Crystals that contain nitrogen: density and volume per atom

Listed here are 13 crystals that contain nitrogen with their density and volume per atom, calculated with PET-OMat-S in UPET. The mean atomic mass needs no calculation. It follows from the formula.

```
crystal             density (g/cm³)  mean atomic mass (u)  volume per atom (Å³)
B6PN5 (R3)                    3.333                 13.82                  6.89
ScBN2 (R3m)                   3.413                 20.95                 10.19
WMo2N3 (P-6m2)               11.289                 69.63                 10.24
Zr2Ti3N5 (R-3m)               6.181                 39.61                 10.64
Sc4AlGaN6 (C2/m)              4.614                 30.05                 10.81
TaNbVN3 (P-6)                 9.306                 61.14                 10.91
Mg2NF (I4_1/amd)              2.997                 20.40                 11.30
YSc3InN5 (I4mm)               5.411                 40.86                 12.54
Al2Ga3In3N8 (P3m1)            5.731                 44.98                 13.03
YIn4N5 (I4/mmm)               7.628                 61.82                 13.46
Sc3V3N8 (P-6)                 3.215                 28.55                 14.75
Ba2ZnN2 (I4/mmm)              5.274                 73.61                 23.17
Lu3Te3N (P-62m)               8.089                131.67                 27.03
```

The density and the mean atomic mass tend to rise together. Zr2Ti3N5 and Ba2ZnN2 go against this tendency. The density of Zr2Ti3N5 is higher (6.181 g/cm³ against 5.274 g/cm³), yet its mean atomic mass is lower (39.61 u against 73.61 u). The atoms of Ba2ZnN2 are heavier than those of Zr2Ti3N5, yet Ba2ZnN2 is less dense. The reason is the space they occupy. The volume per atom is 23.17 Å³ for Ba2ZnN2 and 10.64 Å³ for Zr2Ti3N5. Crystals that contain scandium (4 of them) have a mean density of 4.163 g/cm³, compared with 6.648 g/cm³ for the others.